Calculated density of states near the Fermi level and substitution energy, chlorine-doped crystals

This table holds density of states near the Fermi level and substitution energy of 6 chlorine-doped crystals. None of it is measured. I calculated everything with LDA in Quantum ESPRESSO.

| crystal | crystal structure | defect | DOS within 0.4 eV of the Fermi level (states/eV per atom) | substitution energy (eV) |
|---|---|---|---|---|
| VO2 | P4_2/mnm | Cl-doped, cell of 24 atoms | 0.666 | 2.65 |
| NbCrAlC | P6_3mc | Cl-doped, cell of 32 atoms | 0.599 | 2.16 |
| WMo3N4 | P-6m2 | Cl-doped, cell of 32 atoms | 0.442 | 4.61 |
| TaNbCN | R3m | Cl-doped, cell of 28 atoms | 0.383 | 2.39 |
| Y2C2IBr | – | Cl-doped, sheet, cell of 24 atoms | 0.261 | -0.33 |
| Hg2AsI | R3m | Cl-doped, cell of 28 atoms | 0.124 | -0.01 |

- The density of states near the Fermi level ranges from 0.124 states/eV per atom for Cl-doped Hg2AsI to 0.666 states/eV per atom for Cl-doped VO2.
- A higher substitution energy tends to go with a higher density of states near the Fermi level, though not in every case.
- One exception: Cl-doped WMo3N4 has a higher substitution energy than Cl-doped VO2, 4.61 eV against 2.65 eV, but its density of states near the Fermi level is lower, 0.442 states/eV per atom against 0.666 states/eV per atom.

All defects here are neutral. Their energies refer to exchange of atoms with the pure elements.